# Work function and density of states near the Fermi level of films that contain zirconium

For 8 films that contain zirconium, the work function and density of states near the Fermi level were calculated with LDA using CP2K 2026.2, and the results are given below. Prior to these calculations, all structures were relaxed with PBEsol.

| crystal | crystal structure | film | work function (eV) | DOS within 0.2 eV of the Fermi level (states/eV per atom) |
|---|---|---|---|---|
| ZrTi2N3(110) | I4/mmm | 8.7 Å | 2.90 | 0.49 |
| ZrTi5N6(100) | C2/m | 19.2 Å | 3.41 | 0.43 |
| ZrMoN2(11-20) | P-6m2 | 4.5 Å | 3.84 | 0.62 |
| Zr3CN2(10-10) | P-3m1 | 8.5 Å | 3.91 | 0.34 |
| ZrTiSi2(100) | P2_1/m | 5.1 Å | 4.09 | 0.69 |
| Zr4CuAg(100) | C2/m | 17.1 Å | 4.14 | 1.07 |
| Zr2Cu(110) | I4/mmm | 11.3 Å | 4.17 | 1.02 |
| ZrTiC2(010) | Pmmn | 4.8 Å | 4.47 | 0.70 |

The density of states near the Fermi level ranges from 0.34 states/eV per atom for Zr3CN2(10-10) to 1.07 states/eV per atom for Zr4CuAg(100). The density of states near the Fermi level and the work function largely increase together: the larger the work function, the higher the density of states near the Fermi level in most cases. An exception to this tendency is Zr3CN2(10-10): its work function is larger than that of ZrTi2N3(110) (3.91 eV against 2.90 eV), yet its density of states near the Fermi level is lower (0.34 states/eV per atom against 0.49 states/eV per atom). An additional exception is observed when ZrTiC2(010) is compared with Zr4CuAg(100). The work function of ZrTiC2(010) is larger (4.47 eV against 4.14 eV), whereas its density of states near the Fermi level (0.70 states/eV per atom) is lower than that of Zr4CuAg(100) (1.07 states/eV per atom). Although the work function is almost equal for ZrTiSi2(100) and Zr4CuAg(100), at 4.09 eV and 4.14 eV, the density of states near the Fermi level differs markedly: 0.69 states/eV per atom for ZrTiSi2(100) against 1.07 states/eV per atom for Zr4CuAg(100). When the table is divided into the 4 crystals that contain nitrogen and the rest, mean values of the density of states near the Fermi level of 0.47 states/eV per atom and 0.87 states/eV per atom are found.